## Volumes per atom in crystals of space group P6/mmm

This table covers 8 crystals of space group P6/mmm. Its columns give the volumes per atom. The numbers come from revPBE calculations run in VASP 6.6.1. The mean atomic mass was not computed by the program. It is simply worked out from the formula.

\begin{tabular}{lrr}
\hline
crystal & volume per atom (Å³) & mean atomic mass (u) \\
\hline
Mn & 10.95 & 54.9 \\
CeRh3B2 & 13.61 & 78.4 \\
Ru & 14.27 & 101.1 \\
Pd & 15.95 & 106.4 \\
In & 28.86 & 114.8 \\
Ba & 68.49 & 137.3 \\
Lu & 30.12 & 175.0 \\
Ta & 18.91 & 180.9 \\
\hline
\end{tabular}

The mean atomic mass and the volume per atom tend to move together. Where the mean atomic mass is higher, the volume per atom is usually larger too. A few crystals may not follow this. Not every crystal follows this trend. Compare Ta with Ba. Ta has the higher mean atomic mass of the two, 180.9 u against 137.3 u. Yet its volume per atom is smaller, 18.91 Å³ against 68.49 Å³. The volume per atom is largest for Ba. Its value is 68.49 Å³. The volume per atom is smallest for Mn. Its value is 10.95 Å³.